**Entropy at 298 K and bulk modulus of crystals that contain sulfur**

The table lists the entropy at 298 K and bulk modulus of 13 crystals that contain sulfur, calculated with PBEsol in VASP 6.6.1.

```
crystal	entropy at 298 K (J/(K·mol of atoms))	bulk modulus (GPa)
CsBiS2 (R-3m)	43	41.2
Ba4Se3S (Pm-3m)	44	41.8
CaMoS4 (I4_1/a)	34	42.7
Ca2TeS (P4/mmm)	37	47.8
MgHgS2 (P-4m2)	35	58.7
LaPb3S4 (Pm-3m)	44	62.1
Zn2CdSe2S (I-4m2)	36	64.5
CdZnS2 (P3m1)	33	67.4
KNbS2 (P6_3/mmc)	26	78.5
YTaS4 (P2/c)	30	80.8
GaCuS2 (I-42d)	29	87.6
PtSnS4 (P2/m)	31	92.9
Hf4Si3GeS4 (I-42m)	26	146.7
```

When we move to crystals whose bulk modulus is higher, the entropy at 298 K mostly becomes lower. Compare LaPb3S4 with CaMoS4: the bulk modulus is 62.1 GPa for LaPb3S4 and 42.7 GPa for CaMoS4, while the entropy at 298 K is 44 J/(K·mol of atoms) and 34 J/(K·mol of atoms). So the crystal with the higher bulk modulus here has the higher entropy at 298 K. Compare PtSnS4 with KNbS2 as well. Here the higher bulk modulus belongs to PtSnS4 (92.9 GPa, while KNbS2 has 78.5 GPa), and still PtSnS4 shows a higher entropy at 298 K, namely 31 J/(K·mol of atoms) against 26 J/(K·mol of atoms).